**Calculated maximum gap near the Fermi level, change in volume per atom and distance to the site's neighbours of point defects in crystals that contain carbon**

For 9 point defects in crystals that contain carbon we collect here the maximum gap near the Fermi level, change in volume per atom and distance to the site's neighbours, obtained from calculations with PBEsol in the unnamed plane-wave code.

```json
[
  {"crystal": "RbCOF3", "crystal structure": "P2_1/c", "defect": "Cs-doped, cell of 48 atoms", "max. gap near the Fermi level (eV)": 6.3, "change in volume (%)": 1.9, "mean distance to neighbours (Å)": 3.27},
  {"crystal": "Si3CO8", "crystal structure": "C2", "defect": "Al-doped, cell of 48 atoms", "max. gap near the Fermi level (eV)": 5.7, "change in volume (%)": 1.6, "mean distance to neighbours (Å)": 1.75},
  {"crystal": "K2CO3", "crystal structure": "C2/c", "defect": "8.33% B", "max. gap near the Fermi level (eV)": 3.8, "change in volume (%)": 0.4, "mean distance to neighbours (Å)": 1.37},
  {"crystal": "Si2CN4", "crystal structure": "Aea2", "defect": "Sn-doped, cell of 28 atoms", "max. gap near the Fermi level (eV)": 1.9, "change in volume (%)": -3.0, "mean distance to neighbours (Å)": 1.88},
  {"crystal": "C", "crystal structure": "diamond", "defect": "Co-doped, cell of 54 atoms", "max. gap near the Fermi level (eV)": 1.7, "change in volume (%)": 2.5, "mean distance to neighbours (Å)": 1.74},
  {"crystal": "CdCN2", "crystal structure": "R-3m", "defect": "Ge-doped, cell of 64 atoms", "max. gap near the Fermi level (eV)": 1.6, "change in volume (%)": 1.5, "mean distance to neighbours (Å)": 1.68},
  {"crystal": "BC2N", "crystal structure": "P222_1", "defect": "O-doped, −0.8% biaxial strain in the (010) plane, cell of 32 atoms", "max. gap near the Fermi level (eV)": 0.8, "change in volume (%)": 0.9, "mean distance to neighbours (Å)": 1.71},
  {"crystal": "Si4GeSnC4", "crystal structure": "I-4", "defect": "Bi-doped, cell of 40 atoms", "max. gap near the Fermi level (eV)": 0.7, "change in volume (%)": 1.6, "mean distance to neighbours (Å)": 2.49},
  {"crystal": "SiC", "crystal structure": "P6_3mc", "defect": "12.5% Sn", "max. gap near the Fermi level (eV)": 0.4, "change in volume (%)": 6.3, "mean distance to neighbours (Å)": 2.08}
]
```

The maximum gap near the Fermi level is largest for Cs-doped RbCOF3 (6.3 eV) and smallest for SiC with 12.5% Sn (0.4 eV). No clear connection between the change in volume per atom and the maximum gap near the Fermi level emerges from these data. If we separate out the 3 crystals that contain oxygen, their mean maximum gap near the Fermi level comes to 5.3 eV, while the rest average 1.2 eV.